Computed minimum optical phonon frequency and band gap of crystals that contain oxygen

Using VASP with r2SCAN, I obtained minimum optical phonon frequency and band gap for 6 crystals that contain oxygen. These are listed in the table.

| crystal | structure | min. optical phonon at Γ (cm⁻¹) | band gap (eV) |
|---|---|---|---|
| ZrSiO4 | Cmmm | 143.33 | 1.93 |
| Mg2ZrO4 | spinel | 163.33 | 5.31 |
| Fe3PO7 | R3m | 52.44 | 1.24 |
| Hf2N2O | I4/mmm | 172.03 | 2.38 |
| GaMoO4 | Cmmm | 120.48 | 0.00 |
| Al2CO | R-3m | 156.32 | 1.22 |

- The band gap and the minimum optical phonon frequency tend to rise together: a larger band gap usually comes with a higher minimum optical phonon frequency.
- ZrSiO4 and Al2CO are an exception. ZrSiO4 has the larger band gap (1.93 eV against 1.22 eV). Yet its minimum optical phonon frequency is lower, at 143.33 cm⁻¹ against 156.32 cm⁻¹.
- With band gaps of 1.24 eV and 1.22 eV, Fe3PO7 and Al2CO are nearly alike in this respect, but not in minimum optical phonon frequency, which is 52.44 cm⁻¹ and 156.32 cm⁻¹.
- I find the largest band gap for Mg2ZrO4 (5.31 eV) and the smallest for GaMoO4 (0.00 eV).